The table we put together listed the refractive index, effective electron mass and maximum zone-centre phonon frequency without LO shift of 9 crystals of space group C2/m, all calculated with PBEsol in the unnamed plane-wave code.

| crystal | long-wavelength refractive index | electron mass (mₑ) | max. phonon at Γ, no LO shift (cm⁻¹) |
|---|---|---|---|
| Mg5Zn2O7 | 1.943 | 0.3 | 569.73 |
| Sc2Ga2InN5 | 3.032 | 0.5 | 644.60 |
| Mg2GeSnO6 | 2.037 | 0.3 | 688.81 |
| Al2O3 | 1.790 | 0.4 | 815.89 |
| Al2Ga2SiO8 | 1.850 | 0.3 | 899.79 |
| HfGeO4 | 1.999 | 0.5 | 909.34 |
| MgP2O6 | 1.678 | 0.5 | 1260.45 |
| Na2CO3 | 1.543 | 0.6 | 1435.89 |
| Cs2LiGaH4F2 | 1.789 | 0.6 | 1491.97 |

Cs2LiGaH4F2 stood out with the highest maximum zone-centre phonon frequency without LO shift of the set, 1491.97 cm⁻¹, and Mg5Zn2O7 with the lowest maximum zone-centre phonon frequency without LO shift, 569.73 cm⁻¹. As a tendency rather than a strict rule, the crystals with the larger effective electron masses also had the higher maximum zone-centre phonon frequencies without LO shift. Take Sc2Ga2InN5 and Al2Ga2SiO8. Sc2Ga2InN5 had a larger effective electron mass (0.5 mₑ vs. 0.3 mₑ) but a lower maximum zone-centre phonon frequency without LO shift (644.60 cm⁻¹ vs. 899.79 cm⁻¹), which went against the trend.

The calculations said nothing about whether all of these crystals can be made. A few of them exist only on paper.